# Values of Poisson's ratio, linear thermal expansion coefficient at 300 K and Young's modulus calculated for crystals of space group Pm-3m

The table lists the calculated Poisson's ratio, linear thermal expansion coefficient at 300 K and Young's modulus of 12 crystals of space group Pm-3m. All values were obtained with PET-OMAD-S in UPET 0.3.1.

```
crystal,Poisson's ratio,linear thermal expansion at 300 K (×10⁻⁶/K),Young's modulus (GPa)
TiTa3C4,0.261,6,416.93
Zr3TiC4,0.225,8,356.37
BaB6,0.125,2,332.22
Ti3AlC,0.244,6,228.46
Sc3SnC,0.183,8,196.25
Sc4SeS3,0.279,11,138.00
Ca4TeS3,0.233,16,85.41
Sr3CaSe4,0.256,15,71.79
Sr4TeS3,0.243,17,71.55
Ba4TeS3,0.274,16,55.53
Li4BrCl3,0.239,39,53.34
Cs3RbBr4,0.296,39,15.21
```

The linear thermal expansion coefficients at 300 K and Young's moduli in the table are broadly anticorrelated: crystals with a larger linear thermal expansion coefficient at 300 K mostly show a lower Young's modulus. An exception to this trend is Zr3TiC4: its linear thermal expansion coefficient at 300 K is larger than that of Ti3AlC (8 ×10⁻⁶/K vs 6 ×10⁻⁶/K), yet its Young's modulus is higher (356.37 GPa vs 228.46 GPa).